Each row of the table corresponds to one of 16 point defects in crystals that contain hafnium and gives its maximum gap near the Fermi level and change in volume per atom. The values were calculated with r2SCAN using VASP.

| crystal | crystal structure | defect | max. gap near the Fermi level (eV) | change in volume (%) |
|---|---|---|---|---|
| HfSnS4 | Imma | Sb-doped, cell of 24 atoms | 0.85 | 11.096 |
| MgHfIn2O6 | P-3m1 | Sb-doped, cell of 40 atoms | 0.95 | 2.143 |
| HfSn3S8 | R-3m | In-doped, cell of 24 atoms | 1.00 | 0.293 |
| HfSiC2 | R3m | Sb-doped, +2.25% biaxial strain in the (0001) plane, cell of 28 atoms | 1.11 | 1.224 |
| Hf4CoIr3Sb4 | P-43m | Sn-doped, cell of 24 atoms | 1.25 | 0.268 |
| HfTiO4 | P-42_1m | N-doped, cell of 24 atoms | 1.40 | 1.119 |
| BaHf2PbO6 | Pmm2 | 16.7% N | 1.44 | 2.841 |
| Hf2SiSnO8 | Pmmm | Bi-doped, cell of 36 atoms | 1.77 | 2.018 |
| HfGeO4 | I4_1/a | P-doped, cell of 24 atoms | 1.78 | 5.602 |
| HfSnO4 | Cmmm | Sb-doped, cell of 24 atoms | 2.07 | 0.945 |
| Zr2HfTiO8 | Cmmm | 12.5% La | 2.97 | 2.587 |
| Ba2HfTiO6 | Amm2 | Zr-doped, cell of 40 atoms | 3.04 | 1.186 |
| HfO2 | P2_1/c | 6.25% N | 3.09 | 0.868 |
| HfSi2SnO8 | I-4m2 | 12.5% In | 3.46 | 3.296 |
| ZrHfGe2O8 | I-4 | In-doped, cell of 24 atoms | 4.62 | 3.951 |
| SrHfO3 | Imma | 8.33% F | 4.62 | 0.930 |

There is no evident connection between the change in volume per atom and the maximum gap near the Fermi level of the crystals listed here. With changes in volume per atom of 0.945 % and 0.930 %, Sb-doped HfSnO4 and SrHfO3 with 8.33% F are almost alike in this respect, yet their maximum gaps near the Fermi level differ clearly, at 2.07 eV and 4.62 eV. Averaged over the 12 crystals that contain oxygen, the maximum gap near the Fermi level is 2.60 eV. For the remaining crystals the mean is 1.05 eV.